## Crystals that contain bismuth: elastic constant C13 and Poisson's ratio

Using PET-OMAD-S as implemented in UPET 0.3.1, the elastic constant C13 and Poisson's ratio were calculated for 11 crystals that contain bismuth. The results are shown below.

```
crystal      structure  C13 (GPa)  Poisson's ratio
GeBiTe2           R-3m       49.9             0.34
NaBi            P4/mmm       15.4             0.29
InAu2Bi3        P4/mmm       62.9             0.44
AlInBi2           P3m1       22.9             0.32
CdSnBiP            R3m       19.2             0.36
Ag6BiPS6            R3       26.8             0.41
Au2SnBi          P-6m2       69.4             0.39
CoBi         NiAs type       84.1             0.29
CdBi2S4          I-42d       37.3             0.32
Cu3Au3Sn5Bi       P3m1       60.4             0.35
Al2GaBiAs2        P3m1       31.2             0.29
```

In this table, the elastic constant C13 and the Poisson's ratio show no clear relation. If we separate the 3 crystals that contain gold from the rest, the mean Poisson's ratio is 0.39 for the first group and 0.33 for the second.